# A comparison of net spin moment per atom and formation energy among crystals of space group Pm

The table below lists the net spin moment per atom and formation energy of 8 crystals of space group Pm, all calculated with PBEsol in VASP 6.6.1.

```
crystal,net moment per atom (μB),formation energy (eV/atom)
Mg3Cu5O8,0.1,-1.269
AlNiCu2Ag,0.0,0.069
Fe3NiB4,0.3,-0.429
HfTiV2O8,0.2,-2.803
MnFe4Co,1.9,0.050
Fe6Ni2As3P,0.7,-0.272
Mg3Co5O8,0.9,-1.399
YCo2Au2As2,0.0,-0.356
```

Neither a rising nor a falling tendency of the formation energy with the net spin moment per atom can be made out in these data. The 3 crystals that contain oxygen have a mean formation energy of -1.824 eV/atom, while the mean for the remaining crystals is -0.188 eV/atom. The formation energy ranges from -2.803 eV/atom for HfTiV2O8 to 0.069 eV/atom for AlNiCu2Ag.

Whether all of these crystals can be made is not something calculations of this kind can show, and some exist only on paper.